# Table of density, minimum direct gap and mean nearest-neighbour distance: crystals that contain selenium

This table holds calculated density, minimum direct gap and mean nearest-neighbour distance for 9 crystals that contain selenium. The method is PBEsol+D3(BJ), and the program is SIESTA.

```
crystal,density (g/cm³),minimum direct gap (eV),mean nearest-neighbour distance (Å)
HgPbTeSe (P6_3mc),7.7,0.74,2.793
InSe (P6_3/mmc),5.7,0.38,2.652
Mg2ZnCdSe4 (Cm),4.4,1.76,2.506
Al4Se3S (P3m1),3.4,2.27,2.416
Ga2SeS (Cm),4.7,1.15,2.376
Zn2SeS (P3m1),4.9,1.60,2.358
Zn6Cd2SeS7 (Cm),4.6,1.69,2.345
Zn4SeS3 (Pm),4.7,2.08,2.308
MgBeSe2 (P6_3mc),3.8,2.81,2.294
```

As mean nearest-neighbour distance rises, minimum direct gap mostly falls. Against this tendency, the mean nearest-neighbour distance of Al4Se3S exceeds that of Zn6Cd2SeS7 (2.416 Å against 2.345 Å), while its minimum direct gap is larger: 2.27 eV against 1.69 eV. Mean nearest-neighbour distance ranges from 2.294 Å for MgBeSe2 to 2.793 Å for HgPbTeSe.